Using SIESTA and PBEsol, the volume per atom and band gap were calculated for 20 crystals that contain oxygen. The results are tabulated below. It is known that PBEsol usually gives band gaps smaller than those measured.

```
crystal,structure,volume per atom (Å³),band gap (eV)
La2PtSiO6,R-3,12.0,0.00
SrLaNbZnO6,F-43m,12.7,2.66
KNb4O5F,P4/mmm,13.0,0.00
K3ClO,Pm-3m,26.6,1.00
Ge2CO6,C222,13.2,3.00
SnO2,C2/m,14.5,0.59
MgCdO2,P-4m2,14.0,1.00
NaIO3,P2_13,15.3,3.06
ZrSiO4,P6_3mc,23.5,5.41
LaAgO2,P-6m2,17.7,0.00
K3VBi2O9,P4/mmm,14.3,0.00
ZnAlInO4,R3m,11.9,0.51
LiSbO3,R-3,11.5,2.45
Ca2TaBiO6,P4/mmm,14.9,0.00
Y2AgO4,I4/mmm,13.1,0.00
Mg2Sc2AlGaO8,Pm,11.1,3.54
SrCu4PbO4,I-4m2,14.5,1.33
KNaTaNbO6,Pmmm,12.5,1.70
NaTaO3,R3c,11.8,2.60
YNbPb2O6,Fm-3m,14.5,2.18
```

- Among the crystals listed, K3ClO has the largest volume per atom, at 26.6 Å³, while Mg2Sc2AlGaO8 has the smallest, at 11.1 Å³.
- Within this table, knowing the volume per atom of a crystal gives little indication of its band gap.
- For KNb4O5F the volume per atom is 13.0 Å³ and the band gap 0.00 eV. For Ge2CO6 the values are 13.2 Å³ and 3.00 eV, so only the band gap differs appreciably.